This table holds Drude plasma energy, basal-plane product of resistivity and mean free path and density for 9 crystals that contain tungsten. The calculations used PBEsol as implemented in the unnamed plane-wave code. The column with mean atomic mass needs no calculation. The formula fixes it.

```
crystal           Drude plasma energy (eV)  basal-plane product of resistivity and mean free path (×10⁻¹⁶ Ω m²)  mean atomic mass (u)  density (g/cm³)
WMoGe4 (P4/mmm)                        2.9                                                                32.64                  95.1           10.613
TiWC (R3m)                             3.2                                                                13.46                  81.2           10.868
WMoC2 (P-3m1)                          4.2                                                                12.84                  76.0           12.233
TiCuPtW (P4mm)                         3.5                                                                 8.64                 122.6           13.992
TaWMo (P3m1)                           7.3                                                                 8.69                 153.6           15.836
AgW2 (CdI2 type)                       5.7                                                                 9.75                 158.5           16.549
AgW2 (I4/mmm)                          6.8                                                                 6.73                 158.5           16.559
W3N2 (R-3m)                            6.9                                                                 5.64                 115.9           17.196
TaW (P4/nmm)                           7.6                                                                 6.87                 182.4           18.317
```

The basal-plane product of resistivity and mean free path and the density mostly run against each other: a larger basal-plane product of resistivity and mean free path usually means a lower density. Not all crystals follow this. AgW2 (CdI2 type) has a larger basal-plane product of resistivity and mean free path than TiCuPtW, 9.75 ×10⁻¹⁶ Ω m² against 8.64 ×10⁻¹⁶ Ω m². Its density, 16.549 g/cm³, is still higher than the 13.992 g/cm³ of TiCuPtW. Crystals that contain molybdenum (3 of them) average 18.06 ×10⁻¹⁶ Ω m² in basal-plane product of resistivity and mean free path, the rest 8.52 ×10⁻¹⁶ Ω m². In basal-plane product of resistivity and mean free path, W3N2 sits at the bottom with 5.64 ×10⁻¹⁶ Ω m². WMoGe4 sits at the top with 32.64 ×10⁻¹⁶ Ω m².